## Films that contain indium: work function, net spin moment per atom, surface energy and density of states near the Fermi level

Here we compare 8 films that contain indium. For each, the table gives the work function, net spin moment per atom, surface energy and density of states near the Fermi level. These were calculated with PBEsol, using VASP.

\begin{tabular}{lrrrrrr}
\hline
crystal & crystal structure & film & work function (eV) & net moment per atom (μB) & surface energy (J/m²) & DOS within 0.2 eV of the Fermi level (states/eV per atom) \\
\hline
InFeCo2(110) & Heusler & 8.3 Å & 4.63 & 1.3 & 1.9 & 0.9 \\
MnInNi2(110) & Heusler & 6.3 Å & 4.65 & 1.1 & 1.6 & 0.7 \\
InNi3(10-10) & P6\_3/mmc & 9.1 Å & 4.50 & 0.2 & 1.5 & 1.1 \\
MnInCu4(10-10) & P6\_3mc & 12.7 Å & 4.50 & 0.7 & 1.5 & 0.4 \\
InCo(110) & CsCl type & 8.7 Å & 4.63 & 0.2 & 1.4 & 1.1 \\
InCo2Sb(100) & P2\_1 & 9.9 Å & 4.22 & 0.4 & 1.3 & 1.0 \\
In2CoNi(110) & P4/mmm & 4.4 Å & 4.41 & 0.3 & 1.2 & 1.2 \\
InCoAuBi(010) & Pmn2\_1 & 21.3 Å & 4.19 & 0.0 & 1.0 & 0.7 \\
\hline
\end{tabular}

The net spin moment per atom is largest for InFeCo2(110) (1.3 μB). It is smallest for InCoAuBi(010) (0.0 μB). The net spin moment per atom and the surface energy tend to go together. A larger net spin moment per atom mostly comes with a higher surface energy. One exception is InCo2Sb(100) against InNi3(10-10). InCo2Sb(100) has the larger net spin moment per atom (0.4 μB against 0.2 μB). Yet its surface energy is lower: 1.3 J/m² against 1.5 J/m².